Each row is one of 9 crystals that contain tin. The columns give the elastic constant C12, Young's modulus and elastic constant C44. These are calculated values, obtained with PBE in CP2K 2026.2.

```
crystal,structure,C12 (GPa),Young's modulus (GPa),C44 (GPa)
Cs2SnI6,Fm-3m,5.5,9.4,4.98
K4SnS4,P-43m,9.5,19.1,6.29
GeSnPb2,R3m,24.9,32.8,12.58
Ge3Sn2Pb3,P3m1,26.5,39.6,14.25
Sc3SnB,Pm-3m,28.3,160.8,60.85
SiGe4Sn,P3m1,32.2,94.1,35.54
CoNi2Sn6,I4/mmm,67.2,85.3,26.98
WSn2,P6_422,69.3,152.6,55.24
AgAuPd6Sn4,P-3m1,115.4,61.8,17.41
```

Among these crystals, the elastic constant C44 of Sc3SnB is highest, at 60.85 GPa. The elastic constant C44 of Cs2SnI6 is lowest, at 4.98 GPa. Ranking the crystals by elastic constant C44 gives the same list as ranking them by Young's modulus. No crystal is out of place.